We calculated the transverse speed of sound, elastic constant C44 and Young's modulus of 14 crystals that contain titanium with MACE-MPA-0+D3(BJ), using MACE, and collect the results in the table below.

```json
[
  {"crystal": "Ba2TiSiO6", "structure": "Fm-3m", "transverse speed of sound (km/s)": 4.442, "C44 (GPa)": 169.43, "Young's modulus (GPa)": 306.20},
  {"crystal": "BaTiO3", "structure": "cubic perovskite", "transverse speed of sound (km/s)": 4.304, "C44 (GPa)": 125.98, "Young's modulus (GPa)": 277.36},
  {"crystal": "BaCaTi2O6", "structure": "Fm-3m", "transverse speed of sound (km/s)": 4.731, "C44 (GPa)": 116.45, "Young's modulus (GPa)": 280.13},
  {"crystal": "TiO2", "structure": "rutile", "transverse speed of sound (km/s)": 4.865, "C44 (GPa)": 110.50, "Young's modulus (GPa)": 258.27},
  {"crystal": "Mg4TiSiO8", "structure": "F-43m", "transverse speed of sound (km/s)": 5.162, "C44 (GPa)": 100.87, "Young's modulus (GPa)": 238.68},
  {"crystal": "Ba2Ti3PbO9", "structure": "P-3m1", "transverse speed of sound (km/s)": 3.933, "C44 (GPa)": 96.29, "Young's modulus (GPa)": 261.13},
  {"crystal": "Sr2HfTiO6", "structure": "P4/mmm", "transverse speed of sound (km/s)": 4.079, "C44 (GPa)": 94.02, "Young's modulus (GPa)": 264.29},
  {"crystal": "NaLaTi2O6", "structure": "P4/mmm", "transverse speed of sound (km/s)": 4.432, "C44 (GPa)": 85.99, "Young's modulus (GPa)": 252.55},
  {"crystal": "HfTiPb2O6", "structure": "P4/mmm", "transverse speed of sound (km/s)": 3.108, "C44 (GPa)": 80.17, "Young's modulus (GPa)": 229.48},
  {"crystal": "TiNiGe", "structure": "half-Heusler", "transverse speed of sound (km/s)": 3.221, "C44 (GPa)": 79.63, "Young's modulus (GPa)": 182.69},
  {"crystal": "Sr2TiPbO6", "structure": "Fm-3m", "transverse speed of sound (km/s)": 3.361, "C44 (GPa)": 61.24, "Young's modulus (GPa)": 186.14},
  {"crystal": "HfTiPb2O6", "structure": "Fm-3m", "transverse speed of sound (km/s)": 2.778, "C44 (GPa)": 57.65, "Young's modulus (GPa)": 189.38},
  {"crystal": "BaTiO3", "structure": "R3m", "transverse speed of sound (km/s)": 3.296, "C44 (GPa)": 49.62, "Young's modulus (GPa)": 163.18},
  {"crystal": "TiO2", "structure": "P3_121", "transverse speed of sound (km/s)": 2.176, "C44 (GPa)": 12.78, "Young's modulus (GPa)": 26.37}
]
```

In general, the Young's modulus increases with the elastic constant C44, so that a higher elastic constant C44 mostly goes along with a higher Young's modulus. For TiO2 (rutile) and Sr2HfTiO6 the trend is reversed: TiO2 (rutile) has the higher elastic constant C44 of the two (110.50 GPa against 94.02 GPa), while its Young's modulus is lower (258.27 GPa against 264.29 GPa). Another deviation is found when TiNiGe is compared with HfTiPb2O6 (Fm-3m). The higher elastic constant C44 belongs to TiNiGe (79.63 GPa, compared with 57.65 GPa for HfTiPb2O6 (Fm-3m)), but the Young's modulus of TiNiGe, 182.69 GPa, is lower than that of HfTiPb2O6 (Fm-3m), 189.38 GPa. The Young's modulus ranges from 26.37 GPa for TiO2 (P3_121) to 306.20 GPa for Ba2TiSiO6.